**Calculated values: effective electron mass, volume per atom and band gap of crystals of four elements**

The table lists effective electron mass, volume per atom and band gap for 8 crystals of four elements. All values were calculated with RPBE in SIESTA 5.4.2.

```
crystal,structure,electron mass (mₑ),volume per atom (Å³),band gap (eV)
RbPb2PBr2,P-6m2,0.21,35.5,0.39
Mg5TeSe2S2,R3m,0.22,28.2,1.45
Cd3SnSe2S2,P3m1,0.25,30.7,0.98
TaPb2BiS6,C2/m,0.27,26.3,0.49
BaPbSO,R3m,0.30,26.0,2.01
ZrHfPb2O6,P4mm,0.34,15.1,2.33
ZrSnPb2O6,P4mm,0.39,15.1,2.29
La2InBiO6,P-6m2,0.70,17.8,1.44
```

- In general, the larger the volume per atom, the smaller the band gap.
- An exception is Mg5TeSe2S2. It has a larger volume per atom than TaPb2BiS6 (28.2 Å³ and 26.3 Å³), yet a larger band gap (1.45 eV and 0.49 eV).
- For volume per atom, TaPb2BiS6 and BaPbSO are close, at 26.3 Å³ and 26.0 Å³. For band gap they are far apart, at 0.49 eV and 2.01 eV.